A computational survey of work function and density of states near the Fermi level in films with (100) faces

We report the work function and density of states near the Fermi level of 10 films with (100) faces, calculated at the PBE level with SIESTA. The calculations employ structures relaxed in advance with PBEsol.

```json
[
  {"crystal": "TiTaCo2Si2(100)", "crystal structure": "Pmn2_1", "film": "3.6 Å", "work function (eV)": 4.25, "DOS within 0.2 eV of the Fermi level (states/eV per atom)": 0.9},
  {"crystal": "HfTiSi2Ge2(100)", "crystal structure": "C2", "film": "6.5 Å", "work function (eV)": 3.95, "DOS within 0.2 eV of the Fermi level (states/eV per atom)": 0.6},
  {"crystal": "Ni2SiGe(100)", "crystal structure": "Pmn2_1", "film": "8.4 Å", "work function (eV)": 4.45, "DOS within 0.2 eV of the Fermi level (states/eV per atom)": 0.5},
  {"crystal": "TiIrSi2(100)", "crystal structure": "–", "film": "8 Å, Ir at the surface", "work function (eV)": 4.56, "DOS within 0.2 eV of the Fermi level (states/eV per atom)": 0.6},
  {"crystal": "TaInPd6(100)", "crystal structure": "–", "film": "8 Å, Ta at the surface", "work function (eV)": 4.42, "DOS within 0.2 eV of the Fermi level (states/eV per atom)": 0.6},
  {"crystal": "VNi2(100)", "crystal structure": "Immm", "film": "3.7 Å", "work function (eV)": 4.10, "DOS within 0.2 eV of the Fermi level (states/eV per atom)": 1.5},
  {"crystal": "Co2PtIr(100)", "crystal structure": "I-4m2", "film": "3.7 Å", "work function (eV)": 4.69, "DOS within 0.2 eV of the Fermi level (states/eV per atom)": 1.5},
  {"crystal": "NdRh2Si2(100)", "crystal structure": "I4/mmm", "film": "6.0 Å", "work function (eV)": 3.72, "DOS within 0.2 eV of the Fermi level (states/eV per atom)": 0.7},
  {"crystal": "V2CoRhGe2(100)", "crystal structure": "Pmn2_1", "film": "5.6 Å", "work function (eV)": 4.34, "DOS within 0.2 eV of the Fermi level (states/eV per atom)": 1.0},
  {"crystal": "NiPtSi2(100)", "crystal structure": "Pmn2_1", "film": "3.5 Å", "work function (eV)": 4.86, "DOS within 0.2 eV of the Fermi level (states/eV per atom)": 0.7}
]
```

Of the crystals considered, NiPtSi2(100) has the largest work function, at 4.86 eV, whereas NdRh2Si2(100) has the smallest, at 3.72 eV. No clear relationship between the work function and the density of states near the Fermi level emerges from this table.